**Calculated density, elastic constant C12, elastic constant C33 and elastic constant C11 of crystals that contain lithium**

This table gives the density, elastic constant C12, elastic constant C33 and elastic constant C11 of 8 crystals that contain lithium as calculated with SevenNet-0 in SevenNet.

| crystal | density (g/cm³) | C12 (GPa) | C33 (GPa) | C11 (GPa) |
|---|---|---|---|---|
| Na2LiFeF6 (P-3m1) | 2.675 | −4 | 85.4 | 28.38 |
| K2LiFeF6 (P-3m1) | 2.807 | 17 | 74.7 | 44.36 |
| LiTl2FeF6 (P-3m1) | 5.979 | 24 | 70.8 | 39.26 |
| Li2PtC2 (P-3m1) | 5.412 | 29 | 489.5 | 46.90 |
| K5LiF6 (P-3m1) | 2.467 | 42 | 57.0 | 27.56 |
| LiTaO3 (R3c) | 7.197 | 53 | 230.4 | 197.17 |
| Li2Zn2PN (R3m) | 4.024 | 68 | 128.8 | 83.05 |
| Li2NbPO6 (R3) | 3.884 | 173 | 97.7 | 127.07 |

The highest density in this set belongs to LiTaO3 (7.197 g/cm³) and the lowest to K5LiF6 (2.467 g/cm³). The density and the elastic constant C11 move mostly in the same direction: a higher density usually goes with a higher elastic constant C11. The tendency does not hold for LiTl2FeF6 compared with Li2NbPO6. With 5.979 g/cm³ its density is higher than the 3.884 g/cm³ of Li2NbPO6, while its elastic constant C11 of 39.26 GPa is lower than 127.07 GPa. The 4 crystals that contain fluorine have a mean density of 3.482 g/cm³, the others one of 5.129 g/cm³.